I run PBEsol calculations in the unnamed code for 11 crystals of space group Cm, and the table shows the resulting band gap, mean nearest-neighbour distance and transverse speed of sound. Unlike the other columns, the mean atomic mass follows directly from the formula.

| crystal | band gap (eV) | mean nearest-neighbour distance (Å) | mean atomic mass (u) | transverse speed of sound (km/s) |
|---|---|---|---|---|
| AlIn4Sb5 | 0.000 | 2.7593 | 109.5 | 2.0 |
| TaAg2Pt2 | 0.000 | 2.7328 | 157.4 | 2.2 |
| Hg4Se3S | 0.000 | 2.6020 | 133.9 | 1.3 |
| Ga2In2Sb3As | 0.000 | 2.5984 | 101.2 | 2.1 |
| ZnHgSe2 | 0.000 | 2.4973 | 106.0 | 1.7 |
| Ga4SbAsP2 | 0.219 | 2.3994 | 67.2 | 3.0 |
| Cu2HgSnTeSeS2 | 0.000 | 2.3968 | 89.6 | 1.8 |
| Si7Ge4Sn | 0.000 | 2.3858 | 50.5 | 3.6 |
| Sc2AlIn3N6 | 1.237 | 2.0160 | 45.4 | 3.1 |
| Sc3AlBN5 | 0.709 | 1.8689 | 24.3 | 4.9 |
| Sc2TiSiO7 | 4.132 | 1.7755 | 25.3 | 4.1 |

I see a tendency for the transverse speed of sound to be lower in crystals whose mean atomic mass is higher. Against this tendency, TaAg2Pt2 has a higher mean atomic mass than ZnHgSe2 (157.4 u against 106.0 u) and yet a higher transverse speed of sound (2.2 km/s against 1.7 km/s). The mean transverse speed of sound is 4.0 km/s among the crystals that contain scandium (there are 3) and 2.2 km/s among the others. Sc3AlBN5 has the highest transverse speed of sound in the table, 4.9 km/s, and Hg4Se3S the lowest, 1.3 km/s.